## Computed distance to the site's neighbours and maximum gap near the Fermi level for point defects in crystals that contain arsenic

The distance to the site's neighbours and maximum gap near the Fermi level shown here for 6 point defects in crystals that contain arsenic come from r2SCAN calculations run in the unnamed code.

```
crystal      crystal structure                                               defect  mean distance to neighbours (Å)  max. gap near the Fermi level (eV)
Al4Ga4As3P5                 Cm                           Si-doped, cell of 32 atoms                             2.40                                 1.4
Mg2AsI                    P3m1  11.1% Te, −0.75% biaxial strain in the (0001) plane                             2.77                                 1.5
Ga4AsP3                   Amm2                           Zn-doped, cell of 32 atoms                             2.38                                 1.5
Ga2AsP                   P-4m2                           Ge-doped, cell of 32 atoms                             2.40                                 1.4
MgSnAsP             I2_12_12_1                           Bi-doped, cell of 32 atoms                             2.74                                 0.4
InAs               zinc blende                                             12.5% Re                             2.43                                 0.4
```

For this set, the distance to the site's neighbours and the maximum gap near the Fermi level look largely unrelated.